We calculated the minimum direct gap and effective hole mass of 12 crystals that contain lanthanum with PBEsol, using SIESTA 5.4.2. The results are shown in the table below. Before these calculations, the crystal structures had been relaxed with PBE. Unlike the other columns, the mean atomic mass needs no calculation of this kind. We can work it out from the formula alone. It is worth keeping in mind that these calculations do not show whether every crystal here can be made. Some are known only on paper.

| crystal | structure | mean atomic mass (u) | minimum direct gap (eV) | hole mass (mₑ) |
|---|---|---|---|---|
| LaLuO3 | P3m1 | 72.4 | 4.266 | 1.082 |
| LaScAl2O6 | P-3m1 | 33.4 | 3.750 | 1.647 |
| NaLaZr2O6 | I-42m | 44.0 | 3.595 | 1.248 |
| LaYAl2O6 | P-3m1 | 37.8 | 3.505 | 1.624 |
| KLaZr2O6 | Amm2 | 45.6 | 3.485 | 1.422 |
| SrLiLaHf3O9 | P3m1 | 60.9 | 3.484 | 1.562 |
| LaLu2YO6 | Pm | 67.4 | 3.414 | 1.003 |
| CsLaZr2O6 | Amm2 | 55.0 | 3.320 | 1.387 |
| La2ScAlO6 | P4/mmm | 44.6 | 2.852 | 0.760 |
| LaTaO4 | P-4m2 | 64.0 | 2.638 | 6.512 |
| LaAl2BiO6 | R32 | 49.8 | 2.631 | 1.841 |
| SrLiLaTi3O9 | P3m1 | 34.7 | 2.256 | 1.402 |

- Among these crystals, the minimum direct gap is largest for LaLuO3, where it reaches 4.266 eV. It is smallest for SrLiLaTi3O9, at 2.256 eV.
- Sorting the crystals by effective hole mass does not bring any order into the minimum direct gap. In this table, the two properties are not clearly related.
- Looking only at the effective hole mass, we could hardly tell CsLaZr2O6 (1.387 mₑ) from SrLiLaTi3O9 (1.402 mₑ). Their minimum direct gap, however, is clearly different, with 3.320 eV for CsLaZr2O6 and 2.256 eV for SrLiLaTi3O9.